For 8 crystals of space group R-3m, the formation energy, density and volume per atom were calculated with LDA in SIESTA and collected in the table below. The column of mean atomic mass was derived from the chemical formula alone and was not calculated.

\begin{tabular}{lrrrr}
\hline
crystal & formation energy (eV/atom) & density (g/cm³) & mean atomic mass (u) & volume per atom (Å³) \\
\hline
Sn2Se3S & -0.3990 & 5.6 & 84 & 25.0 \\
Cu7Mo6 & 0.1839 & 10.3 & 79 & 12.7 \\
RbYF4 & -4.0879 & 4.4 & 42 & 15.8 \\
Al4Cu & -0.0458 & 3.9 & 34 & 14.6 \\
Ca3P2O8 & -3.3024 & 3.7 & 24 & 10.8 \\
CdPbTe2 & -0.2994 & 8.1 & 144 & 29.5 \\
Ga3Pb2S2 & -0.0641 & 7.6 & 98 & 21.5 \\
Al3InCd2O8 & -2.6639 & 5.9 & 39 & 11.0 \\
\hline
\end{tabular}

A higher density tended to go with a higher mean atomic mass in this table. An example that did not follow was Cu7Mo6 against Ga3Pb2S2. The density was 10.3 g/cm³ for Cu7Mo6 and 7.6 g/cm³ for Ga3Pb2S2, yet the mean atomic mass of Cu7Mo6 (79 u) was lower than that of Ga3Pb2S2 (98 u). Since density is the mean atomic mass divided by the volume per atom, Ga3Pb2S2 can be less dense than Cu7Mo6 despite its heavier atoms. Its atoms take up more room: 21.5 Å³ against 12.7 Å³. Cu7Mo6 came out with the highest density (10.3 g/cm³), while Ca3P2O8 had the lowest (3.7 g/cm³). Volumes from LDA are usually slightly smaller than measured ones, which makes the densities slightly too high.